Table: minimum direct gap and effective electron mass for crystals that contain oxygen

I calculated the minimum direct gap and effective electron mass of 9 crystals that contain oxygen with LDA in SIESTA. The results are in the table. These values rest on structures relaxed with PBE.

| crystal | structure | minimum direct gap (eV) | electron mass (mₑ) |
|---|---|---|---|
| Mg3CdO4 | P-4m2 | 1.644 | 0.3 |
| Sr2ZrPbO6 | P4/mmm | 0.797 | 0.2 |
| SrTiAl2O6 | P4/mmm | 0.831 | 0.9 |
| Y2GaInO6 | P-6m2 | 2.345 | 0.4 |
| HfGeO4 | P-4m2 | 0.835 | 0.2 |
| BaZr2PbO6 | Pmm2 | 3.364 | 0.7 |
| Si2SnO6 | C222 | 3.105 | 1.8 |
| Sc3AlO6 | Cm | 3.647 | 1.6 |
| SrHfAl2O6 | Imm2 | 3.879 | 1.2 |

In most cases, the crystal with the larger effective electron mass also has the larger minimum direct gap. SrTiAl2O6 and Mg3CdO4 go against this. The effective electron mass of SrTiAl2O6 is larger (0.9 mₑ against 0.3 mₑ), but its minimum direct gap is smaller (0.831 eV against 1.644 eV).

Likewise, the effective electron mass of Si2SnO6 is larger than that of SrHfAl2O6 (1.8 mₑ and 1.2 mₑ), yet its minimum direct gap is smaller, with 3.105 eV for Si2SnO6 and 3.879 eV for SrHfAl2O6. The minimum direct gap is largest for SrHfAl2O6 (3.879 eV) and smallest for Sr2ZrPbO6 (0.797 eV).